### Results for substitution energy and change in volume per atom of carbon-doped crystals that contain nitrogen

Calculated values of the substitution energy and change in volume per atom are given below for 15 carbon-doped crystals that contain nitrogen. They were obtained with LDA, using VASP 6.6.1.

| crystal | crystal structure | defect | substitution energy (eV) | change in volume (%) |
|---|---|---|---|---|
| Si9Ge3N16 | P1 | C-doped, cell of 28 atoms | 4.31 | 1.511 |
| MgSiN2 | Pna2_1 | C-doped, cell of 32 atoms | 4.94 | 1.254 |
| Ga3AlN4 | P3m1 | C-doped, cell of 32 atoms | 5.02 | 0.973 |
| GaAlN2 | P-4m2 | C-doped, cell of 32 atoms | 4.93 | 0.933 |
| BN | wurtzite | C-doped, cell of 36 atoms | 5.12 | 0.795 |
| YSc2AlN4 | Pmmm | C-doped, cell of 32 atoms | 4.60 | 0.685 |
| GaInN2 | P3m1 | C-doped, +0.75% biaxial strain in the (0001) plane, cell of 36 atoms | 3.89 | 0.555 |
| InN | wurtzite | C-doped, cell of 36 atoms | 3.65 | 0.420 |
| TaNbVN3 | P3m1 | C-doped, cell of 24 atoms | 2.39 | 0.408 |
| TaNbN2 | Pmm2 | C-doped, cell of 32 atoms | 2.31 | 0.259 |
| WMo3N4 | P-6m2 | C-doped, cell of 32 atoms | 0.97 | 0.217 |
| Ga2PN | P-4m2 | C-doped, cell of 32 atoms | 2.42 | 0.111 |
| ZnGeN2 | R3m | C-doped, cell of 28 atoms | 1.78 | −0.175 |
| AlInSbN | R3m | C-doped, cell of 28 atoms | 1.99 | −0.307 |
| B2PN | R3m | C-doped, cell of 28 atoms | −0.92 | −4.990 |

The substitution energy ranges from −0.92 eV for C-doped B2PN to 5.12 eV for C-doped BN. In general, a higher substitution energy is accompanied by a larger change in volume per atom, although the relation is not strict. An exception is provided by C-doped BN and C-doped Si9Ge3N16. The substitution energy is higher for C-doped BN, at 5.12 eV compared with 4.31 eV, yet the change in volume per atom of C-doped BN is smaller, at 0.795 % compared with 1.511 %.

The defect energies refer to neutral defects, with atoms exchanged with the pure elements.